Table 1 lists the mean nearest-neighbour distance and surface energy of 9 films with (100) faces. I calculated all values with PET-MAD-S 1.6 in UPET 0.3.1.

```
crystal        crystal structure    film  mean nearest-neighbour distance (Å)  surface energy (J/m²)
WMoSi4(100)                 C2/m  11.7 Å                                 2.55                   2.14
RhW(100)                    Pmma  11.0 Å                                 2.66                   2.79
V2Al5(100)                P4/mbm   9.0 Å                                 2.60                   2.17
LaNi2Ge2(100)             I4/mmm   6.2 Å                                 2.46                   1.37
Ta5VC6(100)                 C2/m   6.6 Å                                 2.14                   1.39
Al4Cu3(100)                 C2/m   4.4 Å                                 2.56                   1.14
NbSiAs(100)               P4/nmm  10.4 Å                                 2.58                   2.00
Zr2Ga(100)                I4/mcm   9.9 Å                                 2.78                   2.16
Al5As3P2(100)              I-4m2   7.9 Å                                 2.38                   0.89
```

The surface energy and the mean nearest-neighbour distance broadly go together in this table. A higher surface energy usually comes with a larger mean nearest-neighbour distance. I find a departure from this tendency in Ta5VC6(100) and Al4Cu3(100). The surface energy is 1.39 J/m² for Ta5VC6(100) and 1.14 J/m² for Al4Cu3(100), so it is higher for Ta5VC6(100), yet the mean nearest-neighbour distance of Ta5VC6(100), 2.14 Å, is smaller than the 2.56 Å of Al4Cu3(100). The surface energy ranges from 0.89 J/m² for Al5As3P2(100) to 2.79 J/m² for RhW(100). Averaged over the 3 crystals that contain aluminium, the surface energy is 1.40 J/m². For the other crystals the mean is 1.98 J/m².